Crystals of space group P4/nmm and their calculated density, mean nearest-neighbour distance and formation energy

The following table covers 8 crystals of space group P4/nmm. Their density, mean nearest-neighbour distance and formation energy are not measured values but results of LDA calculations that I carried out with SIESTA 5.4.2. The mean atomic mass in the table is not a result of the calculations but follows from the chemical formula.

```
crystal	density (g/cm³)	mean nearest-neighbour distance (Å)	formation energy (eV/atom)	mean atomic mass (u)
GaSb	7.0	2.990	0.16	95.7
TaPd	15.2	2.663	-0.39	143.7
NaCuTe	5.7	2.793	-0.43	71.4
Sb2PIO	5.6	2.596	-0.65	83.5
ZrInN2	8.0	2.270	-1.22	58.5
CdSn2O3	6.1	2.219	-1.28	66.3
BaZnAsF	6.1	2.571	-2.07	74.2
SnPbF4	7.4	2.273	-2.57	67.0
```

Among these crystals, the mean nearest-neighbour distance reaches its maximum of 2.990 Å for GaSb and its minimum of 2.219 Å for CdSn2O3. A larger mean nearest-neighbour distance usually goes together with a higher mean atomic mass in this table. NaCuTe does not fit this tendency: its mean nearest-neighbour distance is larger than that of Sb2PIO (2.793 Å against 2.596 Å), yet its mean atomic mass is lower (71.4 u against 83.5 u).